**Crystals that contain chromium, with calculated net spin moment per atom and band gap on the k-point mesh**

Calculated data: net spin moment per atom and band gap on the k-point mesh of 7 crystals that contain chromium. Method: PBE+U. Program: VASP 6.6.1. Gaps under 0.1 eV are given as zero. Mean atomic mass does not depend on the calculations. The formula fixes it.

| crystal | net moment per atom (μB) | gap on the k-point mesh (eV) | mean atomic mass (u) |
|---|---|---|---|
| CrPb2O4 (I4_1/acd) | 0.0 | 0.00 | 75.77 |
| Ba2LaCr3O8 (P4/mmm) | 0.0 | 0.00 | 49.83 |
| RbCrSiO4 (Cc) | 0.0 | 1.93 | 32.79 |
| CrAl7Bi4O18 (P2) | 0.1 | 2.50 | 45.49 |
| BaCrAgF6 (P-31c) | 0.3 | 3.11 | 45.69 |
| Ca4Cr3O10 (I4/mmm) | 0.4 | 0.00 | 28.02 |
| VCrO3F (Cmcm) | 0.7 | 0.79 | 28.32 |

- Ca4Cr3O10 and VCrO3F have nearly the same mean atomic mass, 28.02 u and 28.32 u. Their net spin moment per atom differs clearly: 0.4 μB for Ca4Cr3O10, 0.7 μB for VCrO3F.
- The net spin moment per atom mostly runs against the mean atomic mass. A higher mean atomic mass tends to mean a smaller net spin moment per atom.
- BaCrAgF6 goes against this: its mean atomic mass is higher than that of RbCrSiO4 (45.69 u against 32.79 u), yet its net spin moment per atom is larger (0.3 μB against 0.0 μB).